Using GPAW 26.7.0 at the HSE06@PBE level, we calculated the ionisation energy and minimum direct gap of 11 films that contain silicon. The table summarizes the results. These calculations start from structures relaxed with PBEsol.

```
crystal,crystal structure,film,ionisation energy (eV),minimum direct gap (eV)
SiO2(100),rutile,18.9 Å,9.92,6.7
SnSiO4(010),Pc,10.7 Å,9.31,4.7
ZnSiN2(11-20),R-3m,8.5 Å,6.19,2.6
SrSiN2(010),P2_1/c,3.6 Å,4.04,2.6
SiGe3(10-10),P6_3mc,"3.4 Å, H-capped",5.27,2.4
Si3Ge2Sn(010),Imm2,"4.0 Å, H-capped",5.13,2.2
Si4AsN3O2(110),–,"9 Å, As at the surface",5.95,2.2
Mg2Si(111),antifluorite,11.0 Å,3.56,1.8
SiGe2(11-20),P3m1,"7.9 Å, H-capped",4.91,1.8
SiSn(11-20),P3m1,"8.5 Å, H-capped",4.94,1.8
Si2Ge3Sn(010),Imm2,"6.1 Å, H-capped",4.58,1.7
```

The highest ionisation energy belongs to SiO2(100) (9.92 eV), the lowest to Mg2Si(111) (3.56 eV). A higher ionisation energy mostly goes with a larger minimum direct gap. Si3Ge2Sn(010) departs from this trend: its ionisation energy of 5.13 eV exceeds the 4.04 eV of SrSiN2(010), yet its minimum direct gap of 2.2 eV is smaller than the 2.6 eV of SrSiN2(010). The 3 crystals that contain oxygen have a mean ionisation energy of 8.39 eV, the others one of 4.83 eV.